Here are 18 films with (100) faces together with their work function, density of states near the Fermi level and surface energy. These values are calculated, not measured: the method is PBE, and the program is GPAW 26.7.0.

```json
[
  {"crystal": "MgAgSb(100)", "crystal structure": "P4/nmm", "film": "6.7 Å", "work function (eV)": 4.346, "DOS within 0.2 eV of the Fermi level (states/eV per atom)": 0.166, "surface energy (J/m²)": 0.5},
  {"crystal": "MnCrB8(100)", "crystal structure": "C2/m", "film": "10.8 Å", "work function (eV)": 5.315, "DOS within 0.2 eV of the Fermi level (states/eV per atom)": 0.202, "surface energy (J/m²)": 3.7},
  {"crystal": "CoNiSi4(100)", "crystal structure": "C2/m", "film": "18.6 Å", "work function (eV)": 4.920, "DOS within 0.2 eV of the Fermi level (states/eV per atom)": 0.208, "surface energy (J/m²)": 1.2},
  {"crystal": "HfPtSi2(100)", "crystal structure": "Pmn2_1", "film": "8.2 Å", "work function (eV)": 4.233, "DOS within 0.2 eV of the Fermi level (states/eV per atom)": 0.384, "surface energy (J/m²)": 1.1},
  {"crystal": "Ni2SiGe(100)", "crystal structure": "P2_1", "film": "14.0 Å", "work function (eV)": 4.569, "DOS within 0.2 eV of the Fermi level (states/eV per atom)": 0.425, "surface energy (J/m²)": 0.6},
  {"crystal": "Ga5Mo2(100)", "crystal structure": "P4/mbm", "film": "4.6 Å", "work function (eV)": 4.243, "DOS within 0.2 eV of the Fermi level (states/eV per atom)": 0.464, "surface energy (J/m²)": 1.3},
  {"crystal": "KMnP(100)", "crystal structure": "P4/nmm", "film": "3.8 Å", "work function (eV)": 3.293, "DOS within 0.2 eV of the Fermi level (states/eV per atom)": 0.561, "surface energy (J/m²)": 0.7},
  {"crystal": "Mn2SiGe(100)", "crystal structure": "P2_1", "film": "13.8 Å", "work function (eV)": 4.298, "DOS within 0.2 eV of the Fermi level (states/eV per atom)": 0.637, "surface energy (J/m²)": 1.5},
  {"crystal": "TiAl2(100)", "crystal structure": "Cmmm", "film": "11.8 Å", "work function (eV)": 4.205, "DOS within 0.2 eV of the Fermi level (states/eV per atom)": 0.646, "surface energy (J/m²)": 1.7},
  {"crystal": "W2Mo3(100)", "crystal structure": "C2/m", "film": "19.4 Å", "work function (eV)": 4.097, "DOS within 0.2 eV of the Fermi level (states/eV per atom)": 0.679, "surface energy (J/m²)": 3.0},
  {"crystal": "ScZr3Si4(100)", "crystal structure": "Imm2", "film": "9.5 Å", "work function (eV)": 3.933, "DOS within 0.2 eV of the Fermi level (states/eV per atom)": 0.710, "surface energy (J/m²)": 2.2},
  {"crystal": "HfTiSi2(100)", "crystal structure": "Pmn2_1", "film": "3.7 Å", "work function (eV)": 4.137, "DOS within 0.2 eV of the Fermi level (states/eV per atom)": 0.718, "surface energy (J/m²)": 1.9},
  {"crystal": "ZrTe(100)", "crystal structure": "Pnma", "film": "14.8 Å", "work function (eV)": 4.529, "DOS within 0.2 eV of the Fermi level (states/eV per atom)": 0.779, "surface energy (J/m²)": 1.3},
  {"crystal": "TiNiSi(100)", "crystal structure": "P4/nmm", "film": "5.4 Å", "work function (eV)": 4.190, "DOS within 0.2 eV of the Fermi level (states/eV per atom)": 1.014, "surface energy (J/m²)": 2.3},
  {"crystal": "TiPt(100)", "crystal structure": "Pmma", "film": "9.3 Å", "work function (eV)": 4.313, "DOS within 0.2 eV of the Fermi level (states/eV per atom)": 1.249, "surface energy (J/m²)": 1.8},
  {"crystal": "NbW(100)", "crystal structure": "Cmmm", "film": "9.7 Å", "work function (eV)": 3.855, "DOS within 0.2 eV of the Fermi level (states/eV per atom)": 1.298, "surface energy (J/m²)": 3.3},
  {"crystal": "Ni3Sn(100)", "crystal structure": "Pmmn", "film": "4.3 Å", "work function (eV)": 4.640, "DOS within 0.2 eV of the Fermi level (states/eV per atom)": 1.567, "surface energy (J/m²)": 1.3},
  {"crystal": "Pd2Rh(100)", "crystal structure": "C2/m", "film": "13.5 Å", "work function (eV)": 5.221, "DOS within 0.2 eV of the Fermi level (states/eV per atom)": 2.309, "surface energy (J/m²)": 1.7}
]
```

The surface energy and the work function do not seem to follow each other here in any clear way. Reading down the work function column, MnCrB8(100) has the largest value at 5.315 eV, and KMnP(100) has the smallest at 3.293 eV.